Computed formation energy and mean nearest-neighbour distance of crystals of space group Cm that contain carbon

We computed formation energy and mean nearest-neighbour distance with PET-OMAD-S in UPET 0.3.1 for 8 crystals of space group Cm that contain carbon, and the table gives the results.

| crystal | formation energy (eV/atom) | mean nearest-neighbour distance (Å) |
|---|---|---|
| Zr2HfMoC4 | −0.739 | 2.2483 |
| SiGe2C2 | 0.714 | 1.9139 |
| Si2GeC5 | 0.260 | 1.7389 |
| Si2SnC | 0.424 | 2.0688 |
| ZrHfC2 | −0.970 | 2.3102 |
| Si3C2 | 0.413 | 1.8477 |
| V2W2BC3 | −0.044 | 1.9962 |
| Si7C | 0.170 | 2.1364 |

For the formation energy, the extremes are SiGe2C2 (0.714 eV/atom) and ZrHfC2 (−0.970 eV/atom). The mean nearest-neighbour distance and the formation energy tend to move in opposite directions: where the mean nearest-neighbour distance is larger, the formation energy is mostly lower. The tendency does not hold for SiGe2C2 and Si2GeC5. The mean nearest-neighbour distance is 1.9139 Å for SiGe2C2 and 1.7389 Å for Si2GeC5, while the formation energy is 0.714 eV/atom and 0.260 eV/atom respectively, so the formation energy of SiGe2C2 is higher. The 5 crystals that contain silicon have a mean formation energy of 0.396 eV/atom, and the others one of −0.584 eV/atom.